Summary of calculated density of states near the Fermi level, maximum atomic spin moment and degree of spin polarisation near the Fermi level in crystals that contain mercury

For 13 crystals that contain mercury, the table gives the density of states near the Fermi level, maximum atomic spin moment and degree of spin polarisation near the Fermi level. These are calculated values, obtained with PBEsol in FLEUR MaX-R8.1. We took the structures as relaxed with PBE and did not relax them again.

\begin{tabular}{lrrrr}
\hline
crystal & structure & DOS within 0.2 eV of the Fermi level (states/eV per atom) & max. spin moment of an atom (μB) & degree of spin polarisation (\%) \\
\hline
Mn2Al4NiHg & Pmmm & 0.491 & 2.440 & 8.84 \\
LiSmHg2 & Heusler & 2.755 & 5.689 & 67.54 \\
Mn2HgGe & Pmmm & 0.760 & 2.994 & 30.45 \\
GdAgHgPt & F-43m & 0.578 & 6.972 & 0.68 \\
LiErHg2 & Heusler & 4.582 & 2.409 & 85.42 \\
Mn2HgPb & P4/mmm & 0.964 & 3.779 & 59.13 \\
LiNdHg2 & Heusler & 2.263 & 3.431 & 59.93 \\
MgVHg6 & P-6m2 & 0.653 & 2.783 & 39.51 \\
GdZnHgPt & F-43m & 0.570 & 6.975 & 1.99 \\
Mn2HgIr4Ge & R-3m & 0.599 & 3.430 & 87.02 \\
GdCdHgPt & F-43m & 0.599 & 6.977 & 1.66 \\
CoHgPb4 & I422 & 0.948 & 1.471 & 54.46 \\
MnHgSi & half-Heusler & 0.501 & 3.994 & 34.27 \\
\hline
\end{tabular}

In this table, Mn2HgIr4Ge has the highest degree of spin polarisation near the Fermi level, at 87.02 %, and GdAgHgPt the lowest, at 0.68 %. On the whole, a higher degree of spin polarisation near the Fermi level goes with a higher density of states near the Fermi level, but not in every case. One exception is Mn2HgIr4Ge, with a degree of spin polarisation near the Fermi level of 87.02 % and a density of states near the Fermi level of 0.599 states/eV per atom, compared with Mn2HgPb, with a degree of spin polarisation near the Fermi level of 59.13 % and a density of states near the Fermi level of 0.964 states/eV per atom. Its degree of spin polarisation near the Fermi level is higher, but its density of states near the Fermi level is lower. MnHgSi and GdCdHgPt also go against the tendency. The degree of spin polarisation near the Fermi level of MnHgSi is higher (34.27 % against 1.66 %), but its density of states near the Fermi level (0.501 states/eV per atom) is lower than that of GdCdHgPt (0.599 states/eV per atom). With almost equal degree of spin polarisation near the Fermi level (85.42 % for LiErHg2, 87.02 % for Mn2HgIr4Ge), these two still differ clearly in density of states near the Fermi level: 4.582 states/eV per atom against 0.599 states/eV per atom. Taking only the 3 crystals that contain gadolinium, the mean degree of spin polarisation near the Fermi level is 1.44 %. The remaining crystals average 52.66 %.